Here 15 films that contain sulfur are compared by their ionisation energy and band gap, each value calculated with LAK as implemented in VASP. Before these calculations, all structures were relaxed with a different method, PBEsol.

| crystal | crystal structure | film | ionisation energy (eV) | band gap (eV) |
|---|---|---|---|---|
| Sn3Se2S(10-10) | P-3m1 | 10.8 Å | 4.419 | 0.47 |
| CdHgS2(11-20) | R3m | 8.3 Å | 6.103 | 1.64 |
| Hg2SeS(11-20) | P3m1 | 8.5 Å | 5.824 | 1.24 |
| Pb2SeS(110) | P4/mmm | 12.0 Å | 4.506 | 1.55 |
| SnS(110) | rock salt | 12.2 Å | 4.402 | 0.91 |
| AgPS3(010) | C2/m | 6.7 Å | 5.970 | 2.25 |
| Cd2SeS(11-20) | P3m1 | 8.4 Å | 6.342 | 2.38 |
| Si2SO3(0001) | – | 7 Å, S at the surface | 7.554 | 3.47 |
| PdSeS(010) | P2_1/c | 5.8 Å | 5.354 | 0.73 |
| KCu3S2(100) | C2/m | 19.8 Å | 3.465 | 0.67 |
| Zn3HgS4(010) | Cm | 7.7 Å | 6.381 | 2.64 |
| Cd5Te2SeS2(11-20) | R3m | 6.5 Å | 5.766 | 1.99 |
| ScCuS2(11-20) | P3m1 | 9.3 Å | 5.073 | 1.38 |
| Gd2SO2(0001) | – | 12 Å, S at the surface | 7.827 | 2.62 |
| PtS(101) | P4_2/mmc | 12.1 Å | 5.537 | 0.84 |

- Reading down the column, Si2SO3(0001) has the largest band gap, 3.47 eV, and Sn3Se2S(10-10) the smallest, 0.47 eV.
- Next, set ionisation energy against band gap. On the whole, the crystals with a higher ionisation energy are those with a larger band gap.
- PtS(101) runs against this trend. Its ionisation energy is higher than that of Pb2SeS(110) (5.537 eV against 4.506 eV), yet its band gap is smaller (0.84 eV against 1.55 eV).